This data set lists the Poisson's ratio, elastic constant C33 and estimated Vickers hardness of 14 crystals of four elements. All values were calculated with PET-OMAD-S in UPET 0.3.1. These calculations do not show whether all of these crystals can be made, and some of them exist only on paper.

<table>
<tr><th>crystal</th><th>Poisson's ratio</th><th>C33 (GPa)</th><th>estimated Vickers hardness (GPa)</th></tr>
<tr><td>Si2GeSnC2 (I-4m2)</td><td>0.262</td><td>217</td><td>10.7</td></tr>
<tr><td>AlGa4InN6 (P3m1)</td><td>0.278</td><td>349</td><td>13.4</td></tr>
<tr><td>In2BSb2P (I-4m2)</td><td>0.311</td><td>99</td><td>4.1</td></tr>
<tr><td>Ga3InAsP3 (P3m1)</td><td>0.272</td><td>150</td><td>5.6</td></tr>
<tr><td>Al6SbAs2P3 (P3m1)</td><td>0.294</td><td>143</td><td>5.1</td></tr>
<tr><td>Al6GaBN8 (P-42m)</td><td>0.252</td><td>295</td><td>18.7</td></tr>
<tr><td>AlGaIn2Sb4 (P-42m)</td><td>0.275</td><td>65</td><td>3.5</td></tr>
<tr><td>AlGaIn2N4 (P-42m)</td><td>0.293</td><td>229</td><td>11.4</td></tr>
<tr><td>AlGaIn4P6 (P3m1)</td><td>0.294</td><td>141</td><td>5.0</td></tr>
<tr><td>Al3Ga2In2As7 (I-4m2)</td><td>0.285</td><td>89</td><td>4.7</td></tr>
<tr><td>Al6AsPN4 (P3m1)</td><td>0.359</td><td>235</td><td>5.7</td></tr>
<tr><td>AlGa2Sb2As (P3m1)</td><td>0.272</td><td>106</td><td>4.3</td></tr>
<tr><td>Si5GeSnC5 (R3)</td><td>0.221</td><td>348</td><td>17.3</td></tr>
<tr><td>Al2GaAsN2 (I-4m2)</td><td>0.317</td><td>188</td><td>8.1</td></tr>
</table>

The highest estimated Vickers hardness in the table belongs to Al6GaBN8 (18.7 GPa), and the lowest to AlGaIn2Sb4 (3.5 GPa). Crystals with a higher elastic constant C33 generally also have a higher estimated Vickers hardness, although the pattern is not without exceptions. One counter-example is AlGa4InN6, whose elastic constant C33 of 349 GPa is higher than the 295 GPa of Al6GaBN8. Even so, its estimated Vickers hardness is lower, at 13.4 GPa compared with 18.7 GPa. A further case is Al6AsPN4, whose elastic constant C33 (235 GPa) is higher than that of Si2GeSnC2 (217 GPa) but whose estimated Vickers hardness (5.7 GPa) is lower than that of Si2GeSnC2 (10.7 GPa). The mean estimated Vickers hardness is 4.2 GPa for the 4 crystals that contain antimony and 10.1 GPa for those that do not.